Computed substitution energy, distance to the site's neighbours and change in volume per atom of point defects in crystals that contain aluminium

We calculated the substitution energy, distance to the site's neighbours and change in volume per atom of 14 point defects in crystals that contain aluminium with PET-MAD-S 1.6, using UPET, and collected the results in the table below.

```
crystal     crystal structure                                                               defect  substitution energy (eV)  mean distance to neighbours (Å)  change in volume (%)
Zr6AlSn                  Pm-3                                           Zn-doped, cell of 32 atoms                     0.705                           3.1213                  −0.4
ScHf3Al12                P4mm                                           Ga-doped, cell of 32 atoms                    −0.003                           2.9128                  −0.2
ZrAl3                  I4/mmm                                           Sc-doped, cell of 32 atoms                     0.350                           2.9038                   0.0
Al3Ag                    C2/m                                           In-doped, cell of 36 atoms                     0.458                           2.9011                   1.0
Al5Mo                    R-3c                                           Sn-doped, cell of 36 atoms                     1.423                           2.8455                   1.6
Al6Re                    Cmcm                                           Ga-doped, cell of 28 atoms                     0.147                           2.8155                   0.0
AlPd                    P2_13                                           Cd-doped, cell of 32 atoms                     1.364                           2.7175                   1.5
AlAgSe2            I2_12_12_1  Cd-doped, −1.5% biaxial strain in the (100) plane, cell of 32 atoms                    −0.223                           2.6795                   0.4
Al2Ga4As5N                 Pm                                           Sn-doped, cell of 24 atoms                     1.073                           2.5529                   2.5
AlInP2                  I-42d                                           Cd-doped, cell of 32 atoms                     0.668                           2.5510                   0.0
Ga3AlAs4                 Pmm2                                           Ge-doped, cell of 32 atoms                     0.958                           2.4632                   0.4
AlCo                CsCl type                                           Si-doped, cell of 32 atoms                     0.015                           2.3904                  −0.6
AlP               zinc blende                                           Ga-doped, cell of 32 atoms                     0.436                           2.3682                  −0.1
Al2PN                    R-3m                                            C-doped, cell of 28 atoms                     1.243                           2.0786                   0.0
```

Of the crystals listed, Zn-doped Zr6AlSn had the largest distance to the site's neighbours (3.1213 Å) and C-doped Al2PN the smallest (2.0786 Å). The distance to the site's neighbours and the substitution energy did not follow each other in any evident way. The crystals Cd-doped AlPd and Cd-doped AlAgSe2 had nearly the same distance to the site's neighbours (2.7175 Å and 2.6795 Å) but clearly different values of substitution energy (1.364 eV and −0.223 eV). For the 3 crystals that contain phosphorus, the mean distance to the site's neighbours came to 2.3326 Å. For the remaining crystals it came to 2.7549 Å.

The defects were treated as neutral, and their energies refer to atoms exchanged with the pure elements.